Below you will find 7 crystals of three elements. Their band gaps were calculated with WC, and FLEUR was the program used. One detail to keep in mind is that the crystal structures were relaxed with r2SCAN+D3(BJ) before these calculations were made. The mean atomic mass in the table is not a calculated result. It follows directly from the chemical formula.

```
crystal   structure  band gap (eV)  mean atomic mass (u)
Sb2TeSe2       R-3m           0.32                105.81
WSeS         P6_3mc           0.89                 98.29
SnTeS          P3m1           0.00                 92.79
HfTiSe4        P2/m           0.00                 90.37
MoTeS        P6_3mc           0.46                 85.20
MoSeS          P3m1           0.35                 68.99
TaNbS4         P2/m           0.00                 67.02
```

In this set of crystals, the band gap does not tell us much about the mean atomic mass. The two show no clear connection.